Below are 8 sheets that contain tellurium with their energy above the bulk, mean nearest-neighbour distance and layer spacing. We computed them with PBE+D3(BJ), using the unnamed plane-wave code.

| crystal | form | energy above the bulk (J/m²) | mean nearest-neighbour distance (Å) | layer spacing (Å) |
|---|---|---|---|---|
| Ga6TeSe3S2 | 2 layers | 0.3 | 2.44 | 7.97 |
| MoTeS | 2 layers | 0.8 | 2.52 | 6.44 |
| Pt2TeSe3 | 3 layers | 0.8 | 2.57 | 9.77 |
| HfTeS | 3 layers | 0.5 | 2.65 | 6.25 |
| NbWTe4 | 2 layers | 0.7 | 2.73 | 6.73 |
| TaGaTe4 | 3 layers | 0.5 | 2.75 | 6.37 |
| GaSb3Te2Se4 | 2 layers | 0.4 | 2.75 | 9.66 |
| ZrTe2 | 2 layers | 0.6 | 2.89 | 6.60 |

Knowing the layer spacing of a crystal here does not tell much about its mean nearest-neighbour distance. The largest layer spacing is found for Pt2TeSe3 (9.77 Å), the smallest layer spacing for HfTeS (6.25 Å).